# Calculated ionisation energy, minimum direct gap and electron affinity for sheets that contain oxygen

The following table gathers the ionisation energy, minimum direct gap and electron affinity of 6 sheets that contain oxygen. All values come from calculations with PBE+D3, carried out in CP2K 2026.2. Before these calculations were made, the crystal structures had been relaxed with a different method, PBE+D3(BJ).

```
crystal           form  ionisation energy (eV)  minimum direct gap (eV)  electron affinity (eV)
SnO           2 layers                     4.5                    2.234                    3.49
ZnSn2O3   single layer                     5.1                    2.377                    2.82
BiIO      single layer                     6.3                    2.075                    4.61
Hg2GeO4       2 layers                     6.7                    2.548                    4.49
CdBiClO2  single layer                     6.9                    3.189                    3.70
InClO         2 layers                     7.7                    2.734                    5.22
```

We can see a general tendency here: where the ionisation energy is higher, the minimum direct gap is mostly larger as well. Looking closely, BiIO and SnO do not fit the pattern. The ionisation energy is 6.3 eV for BiIO and 4.5 eV for SnO, while the minimum direct gap is 2.075 eV for BiIO and 2.234 eV for SnO, so the minimum direct gap of BiIO is smaller. The minimum direct gap ranges from 2.075 eV for BiIO up to 3.189 eV for CdBiClO2.